Using UPET with PET-OMat-S, the maximum zone-centre phonon frequency without LO shift, minimum optical phonon frequency and mean nearest-neighbour distance were calculated for 14 crystals that contain sulfur, and the results are gathered in the table.

| crystal | max. phonon at Γ, no LO shift (cm⁻¹) | min. optical phonon at Γ (cm⁻¹) | mean nearest-neighbour distance (Å) |
|---|---|---|---|
| BaCa2S3 (P-3m1) | 289.52 | 83 | 2.947 |
| MgGeSeS (R3m) | 255.17 | 69 | 2.676 |
| B2TeS2 (I4_1md) | 747.02 | 63 | 2.006 |
| MnCdS2 (P3m1) | 295.68 | 50 | 2.458 |
| MnCd3S4 (Amm2) | 283.41 | 38 | 2.492 |
| HgPb3Se2S2 (Cm) | 223.04 | 17 | 2.768 |
| Zn2Hg2TeS3 (P3m1) | 289.71 | 14 | 2.494 |
| NbInS4 (R-3m) | 352.53 | −34 | 2.585 |
| Pb6Te3SeS2 (P31m) | 178.47 | −41 | 2.947 |
| K6HS2Cl (C2) | 663.89 | −57 | 2.887 |
| Cd4Te2SeS (P4/mmm) | 142.27 | −71 | 2.942 |
| KBS2 (R3m) | 900.97 | −74 | 2.135 |
| Pb2TeS (P4/mmm) | 81.49 | −83 | 3.156 |
| Au2Ge2S5 (P-3m1) | 239.55 | −114 | 2.609 |

The mean nearest-neighbour distance spans from 2.006 Å for B2TeS2 up to 3.156 Å for Pb2TeS. Looking down the table, the crystals with a higher maximum zone-centre phonon frequency without LO shift mostly show a smaller mean nearest-neighbour distance. K6HS2Cl does not fit this tendency: its maximum zone-centre phonon frequency without LO shift is higher than that of MnCd3S4 (663.89 cm⁻¹ against 283.41 cm⁻¹), yet its mean nearest-neighbour distance is larger (2.887 Å against 2.492 Å). Readers scanning the phonon table should treat any negative frequency as an imaginary one. Its presence shows that the structure cannot stay stable in this form.